Table of maximum zone-centre phonon frequency without LO shift, density, volume per atom and minimum optical phonon frequency for crystals that contain zirconium

Calculated maximum zone-centre phonon frequency without LO shift, density, volume per atom and minimum optical phonon frequency for 10 crystals that contain zirconium. Method: MACE-MPA-0. Code: MACE 0.3.16.

\begin{tabular}{lrrrrr}
\hline
crystal & structure & max. phonon at Γ, no LO shift (cm⁻¹) & density (g/cm³) & volume per atom (Å³) & min. optical phonon at Γ (cm⁻¹) \\
\hline
ZrHfTa2Si4 & Pmm2 & 373 & 9.22 & 16.75 & -41.0 \\
ZrHfPb3O7 & I4mm & 686 & 8.82 & 15.74 & -94.4 \\
LaZrNO2 & Pmma & 879 & 6.25 & 14.67 & -229.4 \\
ZrTiMoSi6 & P2 & 380 & 5.08 & 14.65 & 148.1 \\
ZrNiSi2 & Pmn2\_1 & 373 & 5.99 & 14.28 & 109.0 \\
Ba2ZrTiO6 & P4/mmm & 709 & 5.94 & 14.24 & -325.9 \\
ZrSiO4 & C2/m & 1004 & 4.05 & 12.51 & -219.7 \\
Zr4CN3 & Pmmm & 524 & 7.02 & 12.39 & 129.7 \\
ZrHf2MoO8 & P-42m & 684 & 8.21 & 11.33 & 32.1 \\
ZrMo2N3 & C2/m & 513 & 8.02 & 11.22 & -101.9 \\
\hline
\end{tabular}

Split the table. The 5 crystals that contain oxygen have a mean maximum zone-centre phonon frequency without LO shift of 792 cm⁻¹. The remaining ones have 433 cm⁻¹. Crystals with a higher minimum optical phonon frequency mostly have a lower maximum zone-centre phonon frequency without LO shift. Not without exceptions. Compare Zr4CN3 and ZrHfTa2Si4. Zr4CN3 has the higher minimum optical phonon frequency, 129.7 cm⁻¹ against -41.0 cm⁻¹. But its maximum zone-centre phonon frequency without LO shift is higher, 524 cm⁻¹ against 373 cm⁻¹.

Negative values in the phonon table are imaginary frequencies. The structure is not stable in this form.